For 12 crystals that contain hafnium, the table reports maximum zone-centre phonon frequency without LO shift, volume per atom and minimum optical phonon frequency as obtained from calculations with PET-OMat-S. These calculations were carried out in UPET 0.3.1. The mean atomic mass is not a calculated result. It follows directly from the chemical formula.

| crystal | structure | max. phonon at Γ, no LO shift (cm⁻¹) | mean atomic mass (u) | volume per atom (Å³) | min. optical phonon at Γ (cm⁻¹) |
|---|---|---|---|---|---|
| BaHfCr2O7 | Imma | 782.4 | 48 | 12.508 | -517.96 |
| HfPbSO2 | P4/mmm | 465.4 | 90 | 17.677 | -150.33 |
| HfNbMoN3 | Imm2 | 619.7 | 68 | 11.115 | -137.95 |
| HfSi5Ge3C3 | P3m1 | 833.4 | 48 | 15.128 | -80.79 |
| Hf3Nb4 | Fmm2 | 167.1 | 130 | 19.909 | -49.91 |
| Hf4Zn3 | P6/mmm | 220.9 | 130 | 18.449 | 62.05 |
| ZrHfAl2Au2 | P-62m | 318.5 | 120 | 18.610 | 74.99 |
| HfNbNi2 | P4/mmm | 197.2 | 97 | 15.276 | 92.71 |
| Hf2Pd | I4/mmm | 163.2 | 154 | 19.552 | 101.93 |
| HfTa2NbC4 | C2/m | 680.2 | 85 | 11.566 | 105.55 |
| HfMoN2 | P-3m1 | 509.1 | 76 | 11.041 | 134.94 |
| Hf2Ni | antifluorite | 175.4 | 139 | 19.816 | 139.25 |

The volume per atom ranges from 11.041 Å³ for HfMoN2 to 19.909 Å³ for Hf3Nb4. In most cases, a higher mean atomic mass goes with a larger volume per atom. A counterexample is found in HfMoN2 and BaHfCr2O7. With 76 u against 48 u, HfMoN2 has the higher mean atomic mass. With 11.041 Å³ against 12.508 Å³, its volume per atom is still smaller than that of BaHfCr2O7. In the table, a negative phonon frequency denotes an imaginary frequency. Such a frequency shows that the structure is not stable in this form.